Listed are 8 crystals of space group P-6m2 with their mean nearest-neighbour distance and formation energy, as calculated by MACE-MPA-0 in MACE.

```
crystal	mean nearest-neighbour distance (Å)	formation energy (eV/atom)
ZnSnN2	2.127	0.187
InCuO2	2.185	-0.984
CoCu	2.479	0.062
Pt3Ru5	2.671	0.012
CaAlSi	2.701	-0.397
Ga2Cu3Ag3	2.722	0.015
In6GeS	2.725	0.062
BaLiP	2.859	-0.892
```

A clear connection between the formation energy and the mean nearest-neighbour distance is not apparent in these data. At the ends of the range of the mean nearest-neighbour distance stand BaLiP (2.859 Å) and ZnSnN2 (2.127 Å).